Results for films with (100) faces: minimum direct gap and electron affinity

Here are the minimum direct gap and electron affinity I got for 8 films with (100) faces. All values were calculated in CP2K with PBE+D3(BJ). The structures were not relaxed in these runs, as that had already been done with PBEsol.

| crystal | crystal structure | film | minimum direct gap (eV) | electron affinity (eV) |
|---|---|---|---|---|
| MgZn5O6(100) | C2 | 14.5 Å | 1.3 | 4.780 |
| Si2GeC(100) | Pmn2_1 | 8.2 Å | 0.5 | 4.465 |
| AlGa4P5(100) | I-4m2 | 7.7 Å | 1.8 | 4.187 |
| Ga2InAs3(100) | Imm2 | 10.2 Å | 0.9 | 4.051 |
| Ge2Sn(100) | C2/m | 6.3 Å, H-capped | 0.9 | 3.880 |
| Al2GaSb2As(100) | Imm2 | 4.2 Å | 1.6 | 3.725 |
| GaAlN2(100) | Pmn2_1 | 9.4 Å | 2.5 | 3.416 |
| K2HgO2(100) | I4/mmm | 5.8 Å | 0.5 | 2.550 |

Averaged over the 3 crystals that contain aluminium, the minimum direct gap was 2.0 eV. For the others the mean was 0.8 eV. The electron affinity did not follow the minimum direct gap in any clear way here.